## Data for crystals that contain oxygen: calculated volume per atom and band gap

The table below lists the volume per atom and band gap of 20 crystals that contain oxygen. All values were calculated with PBE in the unnamed plane-wave code.

```
crystal             structure  volume per atom (Å³)  band gap (eV)
Ba4Zr5PbO15              Cmmm                15.021           3.27
Sr2NbBiO6              P4/mmm                15.580           0.00
MgCd2SnO4                P4mm                15.447           0.25
Mg2ZnO3                  Immm                 9.801           2.69
NbPbO3       cubic perovskite                13.630           0.00
La2MnAlO6              P4/mmm                11.463           0.00
Gd2LuScO6              P2_1/c                13.401           3.06
Li2GeO3                Cmc2_1                11.008           3.61
LiTa2HO6                   R3                 9.883           3.39
KBrO3                     R3m                18.738           3.99
SrHfTi2O6                 R32                11.932           0.00
GdTaO4                   P2/c                12.938           3.33
Ti3NbO8                  P2/m                10.999           0.00
TiNb2VO8                 Immm                11.258           0.00
Mg3CdO4                  P3m1                13.314           1.25
YCd4SbS3O                Pmmm                23.771           0.00
YScO3        cubic perovskite                12.903           2.39
Mg3ZnO4                P4/mmm                 9.766           2.48
CdCuPb2O4              P4/mmm                17.199           0.00
In3Ag5O4                   P2                19.828           0.00
```

Among these crystals the volume per atom is largest for YCd4SbS3O and smallest for Mg3ZnO4, with values of 23.771 Å³ and 9.766 Å³. Knowing the volume per atom of a crystal here tells one little about its band gap. Although the volume per atom of Li2GeO3 (11.008 Å³) is close to that of Ti3NbO8 (10.999 Å³), their band gaps are well apart, at 3.61 eV and 0.00 eV. Averaged over the 4 crystals that contain cadmium, the volume per atom is 17.433 Å³, compared with 13.009 Å³ for the rest.